Calculated band gap, volume per atom and density for crystals that contain indium

For 10 crystals that contain indium, the band gap, volume per atom and density were calculated with r2SCAN, using the unnamed plane-wave code, and are collected in the following table. The column with the mean atomic mass is given by the formula alone and is not a calculated result.

\begin{tabular}{lrrrrr}
\hline
crystal & structure & mean atomic mass (u) & band gap (eV) & volume per atom (Å³) & density (g/cm³) \\
\hline
InTe & I4/mcm & 121.21 & 0.2 & 33.316 & 6.04 \\
La4InGe4Sn & P4/m & 107.97 & 0.0 & 26.561 & 6.75 \\
LaInAu & P-62m & 150.23 & 0.0 & 25.439 & 9.81 \\
InCuSe2 & P3m1 & 84.08 & 0.0 & 24.598 & 5.68 \\
LaInAg2 & Heusler & 117.37 & 0.0 & 23.326 & 8.36 \\
Zn3InSe3S & P4/mmm & 72.49 & 0.0 & 19.645 & 6.13 \\
InAg2AuO2 & P2\_1/m & 93.25 & 0.0 & 18.994 & 8.15 \\
Ba2InSbO6 & P4/mmm & 60.72 & 0.4 & 14.457 & 6.97 \\
GaIn2B3P3N3 & P31m & 38.89 & 0.3 & 13.154 & 4.91 \\
YAl6InO12 & P1 & 27.88 & 4.4 & 10.773 & 4.30 \\
\hline
\end{tabular}

Where the mean atomic mass is higher, the density is mostly higher too. Against this tendency, InTe has a higher mean atomic mass than InAg2AuO2 (121.21 u against 93.25 u) and still a lower density (6.04 g/cm³ against 8.15 g/cm³). Although the atoms of InTe are heavier, it is the less dense of the two because they take up more room, with a volume per atom of 33.316 Å³ against 18.994 Å³ for InAg2AuO2. Density is the mean atomic mass divided by the volume per atom, so the larger volume outweighs the extra mass. Averaged over the 3 crystals that contain lanthanum, the density comes to 8.31 g/cm³. The other crystals give a mean of 6.03 g/cm³.